## The minimum direct gaps of crystals that contain germanium

We look at the minimum direct gaps of 18 crystals that contain germanium. The numbers are calculated, not measured. The method is B3LYP, and the program is VASP 6.6.1. The crystal structures were relaxed beforehand with PBEsol. Unlike the other columns, the mean atomic mass is not computed. It is taken from the formula.

| crystal | mean atomic mass (u) | minimum direct gap (eV) |
|---|---|---|
| Y2MoGeS8 (I-4m2) | 50.24 | 2.00 |
| SiGeO4 (Cmmm) | 27.45 | 5.40 |
| Si4Ge5Sn (I-4m2) | 59.42 | 1.36 |
| SiGe3 (R3m) | 61.49 | 1.43 |
| Ge5SnN8 (Pm) | 42.42 | 3.43 |
| GeO2 (rutile) | 34.88 | 3.81 |
| SiGeAs2O (Cc) | 53.31 | 2.14 |
| KSrGeO3F (P-6m2) | 38.05 | 4.67 |
| SiGeO4 (F-43m) | 27.45 | 6.51 |
| Ge3N4 (Fd-3m) | 39.13 | 3.92 |
| MgGeN2 (P3m1) | 31.24 | 1.76 |
| GeSnTe2 (R-3m) | 111.63 | 0.84 |
| Si3Ge5Sn2 (I-4m2) | 68.48 | 1.13 |
| TiGe2SnO6 (P4mm) | 40.78 | 4.14 |
| Si2GeO6 (C222) | 24.98 | 6.59 |
| GeSiC2 (P6_3mc) | 31.18 | 5.31 |
| HfSi4GeN8 (F-43m) | 33.97 | 5.07 |
| TiGeO4 (P-4m2) | 30.75 | 4.03 |

The largest minimum direct gap in the table is that of Si2GeO6. The smallest is that of GeSnTe2. Look at the mean atomic mass and the minimum direct gap side by side. Where the mean atomic mass is higher, the minimum direct gap is mostly smaller. One exception is TiGe2SnO6 against MgGeN2. TiGe2SnO6 has the higher mean atomic mass (40.78 u against 31.24 u). Yet its minimum direct gap is larger: 4.14 eV against 1.76 eV. We see the same break with HfSi4GeN8 and TiGeO4. For HfSi4GeN8, the mean atomic mass is 33.97 u. For TiGeO4, it is 30.75 u. So HfSi4GeN8 has the higher mean atomic mass of the two. Still, its minimum direct gap is larger: 5.07 eV for HfSi4GeN8 and 4.03 eV for TiGeO4.